### Crystals that contain selenium: density of states near the Fermi level and formation energy

This table covers 8 crystals that contain selenium. For each crystal it gives the density of states near the Fermi level and formation energy. The values come from calculations with PBE+D3(BJ), run in GPAW.

<table>
<tr><th>crystal</th><th>structure</th><th>DOS within 0.2 eV of the Fermi level (states/eV per atom)</th><th>formation energy (eV/atom)</th></tr>
<tr><td>ScNbSe2S2</td><td>C2/m</td><td>0.22</td><td>-1.22</td></tr>
<tr><td>Pt3TeSe5</td><td>Cm</td><td>0.29</td><td>-0.37</td></tr>
<tr><td>SnSeS</td><td>P6_3mc</td><td>0.38</td><td>-0.45</td></tr>
<tr><td>ReWSe4</td><td>Cm</td><td>0.38</td><td>-0.34</td></tr>
<tr><td>TaSnSeS3</td><td>Pm</td><td>0.39</td><td>-0.74</td></tr>
<tr><td>VGaSe2S2</td><td>P2/m</td><td>0.52</td><td>-0.55</td></tr>
<tr><td>Ta2Se3S</td><td>Pm</td><td>0.70</td><td>-0.91</td></tr>
<tr><td>VBiSe4</td><td>P3m1</td><td>0.77</td><td>-0.28</td></tr>
</table>

VBiSe4 has the highest density of states near the Fermi level in the table, at 0.77 states/eV per atom. ScNbSe2S2 has the lowest, at 0.22 states/eV per atom. In this table, the density of states near the Fermi level and the formation energy show no clear relation.